# Crystals of three elements compared by densities

Values of densities were computed with PBE in VASP for 15 crystals of three elements. They are listed below. Unlike the other columns, the mean atomic mass is not calculated but taken from the formula. Volumes calculated with PBE are usually slightly larger than measured ones, which makes the densities slightly too low.

```
crystal            mean atomic mass (u)  density (g/cm³)
Li2SiS3 (P6/mmm)                  23.02              2.2
Al4B3P (P6/mmm)                   21.42              2.5
Be4Ga2C (P4mm)                    26.79              3.2
GaSi3S2 (Cmmm)                    36.35              3.2
Mg3CdS4 (Fmm2)                    39.20              3.5
Zr3Al2Si2 (P1)                    54.83              4.4
BaSc2C2 (P4/mmm)                  50.25              4.8
Ga3InP4 (Cmmm)                    55.99              5.1
Ga4SbAs3 (P-4m2)                  78.18              5.1
MgTeF6 (P4/mmm)                   33.24              5.2
Ga5Sb2As3 (I-4m2)                 81.69              5.2
Mg5TlO4 (P4/mmm)                  38.99              5.3
Zr2PdN4 (I4/mmm)                  49.27              6.9
Be2BiSb3 (P-3m1)                  98.71              7.3
LaZn2Re2 (I4/mmm)                128.42             11.5
```

Crystals with a higher density mostly also have a higher mean atomic mass. MgTeF6 has a higher density than Zr3Al2Si2 (5.2 g/cm³ against 4.4 g/cm³), but its mean atomic mass is lower (33.24 u against 54.83 u).

Zr3Al2Si2 is the less dense of the two even though its atoms are heavier. The reason is that they take up more room: the volume per atom is 20.87 Å³ for Zr3Al2Si2 against 10.70 Å³ for MgTeF6. The same kind of exception occurs for Zr2PdN4 and Ga4SbAs3. Although Zr2PdN4 has the higher density of the two (6.9 g/cm³ against 5.1 g/cm³), its mean atomic mass is lower: 49.27 u against 78.18 u. Each atom in Ga4SbAs3 takes up 25.28 Å³, compared with 11.93 Å³ in Zr2PdN4. This is why Ga4SbAs3 has the lower density despite its heavier atoms.